We calculated the density, Drude plasma energy and product of resistivity and mean free path of 11 crystals of space group Immm with PBEsol, using VASP, and the results are given below.

| crystal | density (g/cm³) | Drude plasma energy (eV) | resistivity × mean free path (×10⁻¹⁶ Ω m²) |
|---|---|---|---|
| NbVB4 | 6.1 | 6.201 | 7.07 |
| VPt2 | 17.2 | 5.722 | 8.33 |
| TiTa2C3 | 11.6 | 6.659 | 8.70 |
| TiV2C3 | 5.7 | 5.032 | 9.14 |
| ZrNbB4 | 6.6 | 6.626 | 9.66 |
| Ti3C2N | 5.2 | 5.343 | 10.99 |
| Ti2NbC3 | 6.0 | 5.250 | 11.16 |
| La2ScS3 | 5.3 | 5.422 | 11.36 |
| Y3Se2S | 5.7 | 5.294 | 13.59 |
| Y3SbP2 | 5.2 | 2.631 | 49.07 |
| Y3AsP2 | 4.9 | 2.545 | 53.94 |

For density, the extremes were VPt2 at 17.2 g/cm³ and Y3AsP2 at 4.9 g/cm³. Crystals with a larger product of resistivity and mean free path mostly had a lower density.

One exception was Y3Se2S: its product of resistivity and mean free path was larger than that of Ti3C2N (13.59 ×10⁻¹⁶ Ω m² against 10.99 ×10⁻¹⁶ Ω m²), yet its density was higher (5.7 g/cm³ against 5.2 g/cm³). For the crystals that contain vanadium, 3 in all, the mean density came to 9.7 g/cm³. The others averaged 6.3 g/cm³.